Here I have collected ionisation energy, band gap and electron affinity for 7 sheets that contain tin. All values were calculated with WC, using Quantum ESPRESSO. Before these calculations, all structures were relaxed with PBEsol.

```
crystal   ionisation energy (eV)  band gap (eV)  electron affinity (eV)
SnSiO3                       5.6           3.76                     1.9
HfSnO3                       5.5           3.49                     2.0
GeSn2S3                      4.6           1.33                     3.2
SnS                          4.5           1.26                     3.2
Hf2SnS6                      6.5           1.04                     5.5
SnBi2Te4                     5.1           0.71                     4.4
NiSnBr4                      5.7           0.41                     5.3
```

In most pairs of crystals, the one with the larger electron affinity has the smaller band gap. The tendency does not hold for Hf2SnS6 and SnBi2Te4. Although Hf2SnS6 has the larger electron affinity, 5.5 eV compared with 4.4 eV, its band gap of 1.04 eV is larger than the 0.71 eV of SnBi2Te4. The largest electron affinity in the table belongs to Hf2SnS6 (5.5 eV), the smallest to SnSiO3 (1.9 eV).